Calculations with LDA in CP2K gave the mean nearest-neighbour distance and density of 10 crystals that contain germanium, which are collected in this table. No calculation was needed for the mean atomic mass, which followed from the formula.

\begin{tabular}{lrrr}
\hline
crystal & mean nearest-neighbour distance (Å) & mean atomic mass (u) & density (g/cm³) \\
\hline
Ge2Sn3 (P4/mbm) & 2.9537 & 100 & 7.3 \\
Ge2Sb2Te5 (P3m1) & 2.9228 & 114 & 6.6 \\
Ge2BiSbTe2Se3 (Cm) & 2.6839 & 108 & 6.6 \\
LaCo2Ge2 (I4/mmm) & 2.4707 & 80 & 8.2 \\
Zr3TiNi4Ge4 (P-43m) & 2.4507 & 71 & 7.6 \\
CdCu2GeSe4 (I-42m) & 2.4035 & 79 & 5.9 \\
GeSeS (Pc) & 2.2571 & 61 & 4.3 \\
ZrGePb2N4 (Cm) & 1.9791 & 79 & 8.4 \\
Si5GeSnC5 (Cm) & 1.9360 & 33 & 4.4 \\
Si3GeSn2N8 (Cc) & 1.7677 & 36 & 4.9 \\
\hline
\end{tabular}

The mean nearest-neighbour distance tended to follow the mean atomic mass. Crystals whose mean atomic mass was higher generally showed a larger mean nearest-neighbour distance. The tendency did not hold for ZrGePb2N4 and Zr3TiNi4Ge4. ZrGePb2N4 had a mean atomic mass of 79 u and a mean nearest-neighbour distance of 1.9791 Å, while Zr3TiNi4Ge4 had 71 u and 2.4507 Å, so the higher mean atomic mass came with the smaller mean nearest-neighbour distance. The calculated mean nearest-neighbour distance was largest for Ge2Sn3 (2.9537 Å) and smallest for Si3GeSn2N8 (1.7677 Å). Not all of the crystals here are known to be makeable. Calculations of this kind did not decide this, and some exist only on paper.